**Crystals that contain copper and their calculated transverse speed of sound, elastic constant C11, formation energy and elastic constant C13**

The table lists the transverse speed of sound, elastic constant C11, formation energy and elastic constant C13 of 8 crystals that contain copper, calculated with PBEsol in the unnamed plane-wave code.

\begin{tabular}{lrrrrr}
\hline
crystal & structure & transverse speed of sound (km/s) & C11 (GPa) & formation energy (eV/atom) & C13 (GPa) \\
\hline
CuIr2 & I4/mcm & 1.7 & 338 & 0.4338 & 234.1 \\
Ta4Cu3 & P6/mmm & 2.5 & 338 & 0.0226 & 109.1 \\
TiCuW & P4/nmm & 2.8 & 320 & -0.1367 & 130.1 \\
AlCu2W & P4/mmm & 2.8 & 312 & 0.0354 & 164.6 \\
Al2CuAsS2 & I-4m2 & 3.1 & 148 & -0.6694 & 66.4 \\
Sr2Cu2SeSF2 & P4mm & 2.5 & 139 & -2.0920 & 51.9 \\
InCu2BSe4 & I-4 & 2.3 & 105 & -0.2410 & 65.2 \\
GaTlCu2S4 & I-42m & 2.3 & 99 & -0.4348 & 64.9 \\
\hline
\end{tabular}

- The elastic constant C13 ranges from 51.9 GPa for Sr2Cu2SeSF2 to 234.1 GPa for CuIr2.
- In general, the formation energy is higher where the elastic constant C13 is higher, although the trend is not strict.
- The tendency does not hold for TiCuW compared with Ta4Cu3. Although the elastic constant C13 of TiCuW is higher, 130.1 GPa as opposed to 109.1 GPa, its formation energy of -0.1367 eV/atom is lower than the 0.0226 eV/atom of Ta4Cu3.